# Crystals that contain silver: density of states near the Fermi level, mean nearest-neighbour distance and density

Below are 12 crystals that contain silver. For each, the density of states near the Fermi level, mean nearest-neighbour distance and density are given. The values come from PW91 calculations in SIESTA.

```
crystal            DOS within 0.2 eV of the Fermi level (states/eV per atom)  mean nearest-neighbour distance (Å)  density (g/cm³)
AgAu (P4/mmm)                                                          0.245                                 2.92           14.079
CuAg5Sn2 (Pmm2)                                                        0.285                                 2.92            9.270
MgAg (CsCl type)                                                       0.289                                 2.88            5.976
AlAg (R-3m)                                                            0.294                                 2.78            6.495
LiAg (NiAs type)                                                       0.308                                 2.79            5.739
InAg (P4/mmm)                                                          0.349                                 3.09            8.640
La2AgAu4Pb (R-3m)                                                      0.380                                 3.02           12.363
AlNiCuAg (F-43m)                                                       0.444                                 2.62            7.748
TiAl2Ag (P4/mmm)                                                       0.495                                 2.82            5.309
La2AlAgAu4 (R-3m)                                                      0.498                                 2.86           11.260
LiLaAg2 (P4/mmm)                                                       0.669                                 3.11            6.489
TiAg (CsCl type)                                                       0.880                                 2.84            7.327
```

Sorting by density of states near the Fermi level gives no clear order in the density.